## The mean nearest-neighbour distance and lattice parameter b of crystals of space group Pm that contain sulfur

The table lists the mean nearest-neighbour distance and lattice parameter b of 7 crystals of space group Pm that contain sulfur, calculated with AM05 in VASP 6.6.1.

| crystal | mean nearest-neighbour distance (Å) | b (Å) |
|---|---|---|
| Ge4Te2SeS | 2.660 | 4.016 |
| Hg4TeSe2S | 2.631 | 4.380 |
| Cd4TeSe2S | 2.620 | 4.354 |
| CdHg5S6 | 2.551 | 4.174 |
| Mg4TeSe2S | 2.542 | 4.261 |
| GaInTeS | 2.515 | 4.034 |
| Zn4TeSe2S | 2.410 | 4.022 |

The table shows no clear relation between the lattice parameter b and the mean nearest-neighbour distance. In the series Zn4TeSe2S 4.022 Å, Cd4TeSe2S 4.354 Å, Hg4TeSe2S 4.380 Å, where one element moves down its group of the periodic table, the lattice parameter b rises at each step. Among the crystals listed, Hg4TeSe2S has the largest lattice parameter b, at 4.380 Å, and Ge4Te2SeS the smallest lattice parameter b, at 4.016 Å.